# Lattice parameter b and lattice parameter c computed for crystals of space group Fmmm

This file covers 6 crystals of space group Fmmm. Their lattice parameter b and lattice parameter c are results of calculations with rigid-ion Morse in LAMMPS 22 Jul 2025, not measured values.

```
crystal         b (Å)  c (Å)
ZrSiO4         13.310  16.06
SnSiO4         13.149  15.21
TiSiO4         12.912  14.06
SiGeO4         12.816  13.53
ZrSi4GeSn2O16  12.611  12.92
Si6GeSnO16     12.155  12.40
```

Of the crystals listed, ZrSiO4 has the largest lattice parameter b (13.310 Å) and Si6GeSnO16 the smallest (12.155 Å). Sorted by the lattice parameter b, the crystals appear in exactly the same order as when sorted by the lattice parameter c. The mean lattice parameter b is 12.527 Å for the 3 crystals that contain germanium and 13.124 Å for the rest of the table.